### Effective hole mass and effective electron mass in a set of crystals that contain zinc

Using GPAW 26.7.0 with GLLB-SC, the effective hole mass and effective electron mass of 9 crystals that contain zinc were calculated, and they are listed in the following table. All structures used here had first been relaxed with HSE06. The mean atomic mass in the table is not a calculated result but follows directly from the formula.

```json
[
  {"crystal": "ZnSnAsP", "structure": "I2_12_12_1", "hole mass (mₑ)": 0.118, "electron mass (mₑ)": 0.050, "mean atomic mass (u)": 72.50},
  {"crystal": "ZnTe", "structure": "P6_422", "hole mass (mₑ)": 0.120, "electron mass (mₑ)": 0.061, "mean atomic mass (u)": 96.49},
  {"crystal": "ZnSnP2", "structure": "I-42d", "hole mass (mₑ)": 0.190, "electron mass (mₑ)": 0.096, "mean atomic mass (u)": 61.51},
  {"crystal": "ZnGeP2", "structure": "P-4m2", "hole mass (mₑ)": 0.190, "electron mass (mₑ)": 0.176, "mean atomic mass (u)": 49.99},
  {"crystal": "ZnTe", "structure": "wurtzite", "hole mass (mₑ)": 0.263, "electron mass (mₑ)": 0.098, "mean atomic mass (u)": 96.49},
  {"crystal": "ZnBePbSe3", "structure": "P3m1", "hole mass (mₑ)": 0.457, "electron mass (mₑ)": 0.621, "mean atomic mass (u)": 86.42},
  {"crystal": "ZnSnPbSe3", "structure": "P3m1", "hole mass (mₑ)": 0.604, "electron mass (mₑ)": 0.612, "mean atomic mass (u)": 104.70},
  {"crystal": "ZnHgPbSe3", "structure": "P3m1", "hole mass (mₑ)": 0.635, "electron mass (mₑ)": 0.158, "mean atomic mass (u)": 118.35},
  {"crystal": "MgZnPbSe3", "structure": "P3m1", "hole mass (mₑ)": 0.730, "electron mass (mₑ)": 0.657, "mean atomic mass (u)": 88.97}
]
```

Crystals with a larger effective electron mass mostly have a larger effective hole mass as well. ZnBePbSe3 and ZnHgPbSe3 break the pattern. The effective electron mass is 0.621 mₑ for ZnBePbSe3 and 0.158 mₑ for ZnHgPbSe3, yet the effective hole mass of ZnBePbSe3, 0.457 mₑ, is smaller than the 0.635 mₑ of ZnHgPbSe3. Among these crystals, the effective electron mass is largest for MgZnPbSe3 (0.657 mₑ) and smallest for ZnSnAsP (0.050 mₑ). For the 4 crystals that contain lead, the mean effective electron mass comes to 0.512 mₑ. The remaining crystals have a mean of 0.096 mₑ.